**The band gap, surface energy, mean nearest-neighbour distance and ionisation energy of films with (010) faces that contain oxygen**

The following table gathers 11 films with (010) faces that contain oxygen. For each of them, the band gap, surface energy, mean nearest-neighbour distance and ionisation energy were obtained by calculation with LDA in VASP 6.6.1.

```
crystal         crystal structure    film  band gap (eV)  surface energy (J/m²)  mean nearest-neighbour distance (Å)  ionisation energy (eV)
ScInCu2O4(010)               C2/m   4.8 Å          0.735                  1.239                               1.8531                    4.65
Ta2O5(010)                   Cmmm  19.4 Å          0.856                  0.904                               1.9230                    5.91
Nb2O5(010)                   Pmmn   6.4 Å          1.618                  0.890                               1.8782                    6.02
SnSiO4(010)                  Cmmm   6.4 Å          1.732                  1.296                               1.8369                    7.83
ZrO2(010)                  P2_1/c  10.4 Å          2.051                  2.773                               2.0263                    3.83
Mg4CdO5(010)                 Immm   4.3 Å          2.260                  0.958                               2.1029                    5.40
ZrHfO4(010)                  Pmmn   5.3 Å          2.423                  2.050                               2.0701                    4.86
TiO2(010)                    Pbcn  10.9 Å          2.614                  1.257                               1.8360                    7.43
LaYO3(010)                 P2_1/m   3.7 Å          3.145                  1.188                               2.1610                    4.88
Na2SO4(010)                  Fddd   4.8 Å          4.644                  0.399                               1.7105                    6.71
SiO2(010)                      Cc   4.3 Å          5.446                  0.668                               1.6266                    8.61
```

The ionisation energy spans a range from 3.83 eV for ZrO2(010) up to 8.61 eV for SiO2(010). As a broad tendency, the crystals with the higher ionisation energy are those with the smaller mean nearest-neighbour distance, but the tendency admits exceptions. Compare Mg4CdO5(010) with ScInCu2O4(010). The ionisation energy is 5.40 eV for Mg4CdO5(010) and 4.65 eV for ScInCu2O4(010), so that of Mg4CdO5(010) is higher. Even so, the mean nearest-neighbour distance of Mg4CdO5(010), 2.1029 Å, is larger than that of ScInCu2O4(010), 1.8531 Å. LaYO3(010) and ZrO2(010) also do not follow the tendency. With 4.88 eV, the ionisation energy of LaYO3(010) is higher than the 3.83 eV of ZrO2(010), while the mean nearest-neighbour distance of LaYO3(010), 2.1610 Å, is larger than that of ZrO2(010), 2.0263 Å.